For 16 crystals that contain magnesium, the band gaps were calculated with HSE06, using VASP 6.6.1, and are collected in the table. Before these calculations, the structures were relaxed with PBE. The mean atomic mass was obtained from the formula, not from the calculations.

| crystal | structure | band gap (eV) | mean atomic mass (u) |
|---|---|---|---|
| MgHg2Te2Se | I-4m2 | 0.7 | 127 |
| MgCdHg2Te3S | Aem2 | 0.9 | 119 |
| SrMgTeSe | R3m | 2.6 | 80 |
| Mg4Te3Se | P-43m | 2.9 | 70 |
| MgSe | rock salt | 2.6 | 52 |
| Mg2ZrHfS6 | R3 | 2.6 | 51 |
| Mg2SeS | Ima2 | 3.7 | 40 |
| Mg2ZrTiS6 | R3 | 2.0 | 38 |
| MgCr4S8 | R3m | 0.0 | 38 |
| MgZn2O3 | Cm | 3.1 | 34 |
| MgZn2O3 | P6_3mc | 3.0 | 34 |
| MgTi2GeO6 | R3 | 2.7 | 29 |
| RbNaMg2F6 | P4/mmm | 8.6 | 27 |
| MgFeS2O8 | C2/m | 4.3 | 23 |
| NaMgF3 | cubic perovskite | 8.1 | 21 |
| MgSiO3 | R3c | 6.8 | 20 |

Where the mean atomic mass is higher, the band gap is usually smaller. Not all crystals follow this pattern. For SrMgTeSe, the mean atomic mass is 80 u and thus higher than the 38 u of MgCr4S8, while the band gap of SrMgTeSe (2.6 eV) is larger than that of MgCr4S8 (0.0 eV). A mean band gap of 1.8 eV is found for the 4 crystals that contain tellurium. For the others, the mean is 4.0 eV. At the top of the range in band gap stands RbNaMg2F6 with 8.6 eV. At the bottom stands MgCr4S8 with 0.0 eV.